Crystals that contain nitrogen, band gaps

Listed below are the band gaps of 10 crystals that contain nitrogen, as calculated with HSE06 in VASP 6.6.1. Before these calculations, all structures were relaxed with r2SCAN. The mean atomic mass is taken from the formula of each crystal rather than from the calculations.

\begin{tabular}{lrrr}
\hline
crystal & structure & mean atomic mass (u) & band gap (eV) \\
\hline
Si5SnN8 & Pm & 26.51 & 4.6 \\
ScAl2N3 & Immm & 23.49 & 2.6 \\
ScAlN2 & R-3m & 24.99 & 1.9 \\
GaInN2 & R3m & 53.14 & 1.2 \\
Cu3N & ReO3 type & 51.16 & 0.9 \\
ZrPbN2 & R-3m & 81.61 & 0.6 \\
NbPbNO2 & P4/mmm & 69.22 & 0.5 \\
Al4P3N & Pm-3m & 26.86 & 0.0 \\
Al2PN & P4/mmm & 24.74 & 0.0 \\
TiMoN2 & R-3m & 42.96 & 0.0 \\
\hline
\end{tabular}

The mean atomic mass is almost equal for Si5SnN8 (26.51 u) and Al4P3N (26.86 u). Their band gap differs clearly, with 4.6 eV against 0.0 eV. There is no clear connection between the mean atomic mass and the band gap of these crystals.